The data set covers 19 crystals of space group C2/m. Their effective electron mass and density are computed values, from PBEsol calculations run in the unnamed code.

```
crystal,electron mass (mₑ),density (g/cm³)
Al2InCu3O6,0.60,5.701
NaAl3Ag2O6,0.33,5.651
Sr2NiTeO6,1.21,5.241
Sc5InN6,0.25,5.150
ScAlGa6N8,0.22,6.566
Tl2CuAuO2,0.44,9.125
NaLiAl2O4,0.44,3.468
ScInN2,0.44,6.566
Ac4AsPH4Br2,0.34,7.511
Sc3InN4,0.48,5.518
RbK5F6,0.52,2.839
SiGe4SnN8,0.22,6.381
HfGeO4,0.48,6.821
Mg2TaN3,0.38,7.272
Al4SnO8,0.40,4.264
Al2O3,0.37,3.593
Cs2LiGaH4F2,0.59,4.031
Al2GaAg3O6,0.44,6.671
SrCaCd4P4,0.10,5.198
```

Across the set, effective electron mass ranges from 0.10 mₑ for SrCaCd4P4 to 1.21 mₑ for Sr2NiTeO6. The effective electron mass of a crystal here gives little indication of its density.